The table lists the defect formation energy and density of states near the Fermi level of 9 point defects in crystals that contain magnesium, all calculated with PBE in GPAW.

| crystal | crystal structure | defect | defect formation energy (eV) | DOS within 0.4 eV of the Fermi level (states/eV per atom) |
|---|---|---|---|---|
| MgSnBi2 | R3m | Cu interstitial, cell of 29 atoms | 0.330 | 0.2 |
| MgIn3Pt2 | R3m | B interstitial, cell of 25 atoms | 2.294 | 0.4 |
| Mg5In | P-62m | Mg vacancy (next to 3 In and 9 Mg), cell of 35 atoms | 0.488 | 0.4 |
| Li3Mg2 | C2/m | Li-on-Mg antisite, cell of 35 atoms | -0.080 | 0.5 |
| MgPtO2 | R-3m | Pt vacancy, cell of 27 atoms | 3.904 | 0.8 |
| Mg2GaIr4Sb | R-3m | Mg-on-Sb antisite, cell of 32 atoms | -1.909 | 0.2 |
| Mg2CdPI2Cl | P4/mmm | P-on-I antisite, cell of 28 atoms | 2.296 | 0.3 |
| Mg3Cu3As4 | P-43m | Mg interstitial, cell of 41 atoms | -2.170 | 0.4 |
| MgCuAs | P4/nmm | As interstitial, cell of 25 atoms | 3.006 | 0.1 |

Of the crystals in the table, the Pt vacancy in MgPtO2 has the highest density of states near the Fermi level, at 0.8 states/eV per atom, while the As interstitial in MgCuAs has the lowest, at 0.1 states/eV per atom. The density of states near the Fermi level does not follow the defect formation energy in any clear way here.

The defects are neutral, and their energies refer to atoms exchanged with the pure elements.